### Table of c-axis product of resistivity and mean free path and lattice parameter c for crystals of the CdI2 type

The table lists the c-axis product of resistivity and mean free path and lattice parameter c of 8 crystals of the CdI2 type, calculated with PBEsol in VASP 6.6.1.

```
crystal  c-axis product of resistivity and mean free path (×10⁻¹⁶ Ω m²)  c (Å)
Ti2C                                                              26.29   4.88
Nb2C                                                              19.68   4.95
Ta2B                                                              11.83   5.00
Hf2C                                                              25.45   5.27
Zr2C                                                              32.05   5.40
AsTe2                                                              6.36   5.44
Ni2Pt                                                              5.01   6.17
Pt2Rh                                                              3.72   6.70
```

There is a broad tendency for the c-axis product of resistivity and mean free path to fall as the lattice parameter c rises, with some exceptions. The tendency does not hold for Zr2C and Nb2C. Although Zr2C has a larger lattice parameter c (5.40 Å, against 4.95 Å for Nb2C), its c-axis product of resistivity and mean free path of 32.05 ×10⁻¹⁶ Ω m² is larger than the 19.68 ×10⁻¹⁶ Ω m² of Nb2C. For Ti2C 4.88 Å, Zr2C 5.40 Å, Hf2C 5.27 Å, which differ only in one element taken from successive rows of the same group, the lattice parameter c does not vary monotonically.